Calculated volumes per atom of crystals that contain cadmium

Calculations with rSCAN in VASP give the volumes per atom of the 11 crystals that contain cadmium listed here. Unlike the other columns, the mean atomic mass is not calculated but taken from the formula of each crystal.

```
crystal,volume per atom (Å³),mean atomic mass (u)
CdPbTe2 (P3m1),41.040,144
CdPb3Se4 (C2/m),27.659,131
CdHgTeSe (P3m1),32.491,130
Cd2TeSe (Amm2),27.693,108
MnCdTe2 (R3m),33.725,106
Cd2TeS (P3m1),30.106,96
ZnCdTeSe (P3m1),28.791,96
Cd5Se4S (R3m),28.188,91
CdSnP2 (P-4m2),25.432,73
ZnCdSeS (P3m1),24.053,72
NaCdO2 (P4/mmm),12.070,42
```

The volume per atom generally follows the mean atomic mass. A higher mean atomic mass usually comes with a larger volume per atom, though not in every case. One counterexample is CdPb3Se4, whose mean atomic mass of 131 u is higher than that of Cd2TeS (96 u), although its volume per atom, 27.659 Å³, is smaller than the 30.106 Å³ of Cd2TeS. Likewise, the volume per atom of Cd2TeSe is smaller than that of ZnCdTeSe (27.693 Å³ and 28.791 Å³), even though Cd2TeSe has a higher mean atomic mass (108 u and 96 u). The 6 crystals that contain tellurium have a mean volume per atom of 32.308 Å³, compared with 23.480 Å³ for the others. The largest volume per atom in the table belongs to CdPbTe2 (41.040 Å³), the smallest to NaCdO2 (12.070 Å³).